Silicon vacancies, calculated maximum shift of a host atom, density of states near the Fermi level and outward shift of the neighbours

Each row gives maximum shift of a host atom, density of states near the Fermi level and outward shift of the neighbours for one of 13 silicon vacancies. The numbers were calculated with GFN1-xTB, using tblite 0.8.0.

| crystal | crystal structure | defect | max. shift of a host atom (Å) | DOS within 0.4 eV of the Fermi level (states/eV per atom) | mean outward shift of neighbours (Å) |
|---|---|---|---|---|---|
| Si4Ge3Sn | P3m1 | Si vacancy (next to 4 Si), cell of 31 atoms | 2.266 | 0.26 | -0.6 |
| Si4Ge4SnC | Cm | Si vacancy (site 3 of 4), cell of 29 atoms | 1.919 | 0.24 | -0.6 |
| Si5Ge2SnC4 | Cm | Si vacancy (site 1 of 5), cell of 23 atoms | 0.868 | 0.25 | 0.8 |
| Si2Ge5Sn | P3m1 | Si vacancy (next to 1 Ge and 3 Sn), cell of 31 atoms | 0.636 | 0.30 | -0.6 |
| Si3C | P3m1 | Si vacancy (site 5 of 6), −0.5% biaxial strain in the (0001) plane, cell of 31 atoms | 0.472 | 0.22 | -0.4 |
| Si5GeSnC5 | P3m1 | Si vacancy (site 4 of 5), cell of 35 atoms | 0.363 | 0.26 | 0.3 |
| Si6GeSnC6 | R3m | Si vacancy (site 3 of 6), cell of 41 atoms | 0.355 | 0.21 | 0.3 |
| Si4GeSnC4 | P3m1 | Si vacancy (site 1 of 4), cell of 29 atoms | 0.347 | 0.07 | 0.1 |
| NbSi3C4 | P3m1 | Si vacancy (site 1 of 3), cell of 31 atoms | 0.297 | 0.58 | 0.3 |
| Si3GeSnC3 | P3m1 | Si vacancy (site 3 of 3), cell of 31 atoms | 0.268 | 0.24 | 0.3 |
| Si3Ge4C | P3m1 | Si vacancy (site 1 of 3), cell of 31 atoms | 0.209 | 0.21 | 0.0 |
| SiGe7 | Cm | Si vacancy, cell of 31 atoms | 0.153 | 0.25 | 0.0 |
| Si4Ge11C | Pm | Si vacancy (site 1 of 4), cell of 31 atoms | 0.126 | 0.30 | -0.1 |

In these crystals, outward shift of the neighbours and density of states near the Fermi level do not appear to be related in any clear way. The density of states near the Fermi level ranges from 0.07 states/eV per atom for the Si vacancy in Si4GeSnC4 to 0.58 states/eV per atom for the Si vacancy in NbSi3C4.